Each row of the table is one of 11 crystals that contain silicon, and the columns give its bulk modulus, Debye temperature and volume per atom. The numbers were calculated in SevenNet with SevenNet-l3i5.

\begin{tabular}{lrrr}
\hline
crystal & bulk modulus (GPa) & elastic Debye temperature (K) & volume per atom (Å³) \\
\hline
LuTiSi2O7 (C2/c) & 152 & 443.1 & 12.044 \\
Hf3SiGe2N8 (C2/m) & 202 & 425.7 & 11.578 \\
Ta2W2Si7Ge (Imm2) & 200 & 423.5 & 14.441 \\
Mo3Si (Pm-3n) & 265 & 399.1 & 14.892 \\
Ru2SiP (Pmc2\_1) & 121 & 388.8 & 13.743 \\
LaFe3Si2 (P6/mmm) & 136 & 351.1 & 14.698 \\
Si4Ge5Sn (Cm) & 70 & 323.3 & 23.158 \\
ZrHf3Si2Ge2 (Pm) & 123 & 306.1 & 18.008 \\
V4Co4SiGe3 (P-43m) & 181 & 292.9 & 13.980 \\
Cd2SiSnP4 (I-4) & 57 & 272.1 & 23.948 \\
Pt4SiGe (Pmc2\_1) & 165 & 136.1 & 15.521 \\
\hline
\end{tabular}

Of the crystals listed, LuTiSi2O7 has the highest Debye temperature (443.1 K) and Pt4SiGe the lowest (136.1 K). Across the table, a higher Debye temperature tends to go with a smaller volume per atom. Mo3Si and V4Co4SiGe3 are an example where the tendency fails: the Debye temperature of Mo3Si is higher (399.1 K against 292.9 K), and still its volume per atom, 14.892 Å³, is larger than the 13.980 Å³ found for V4Co4SiGe3.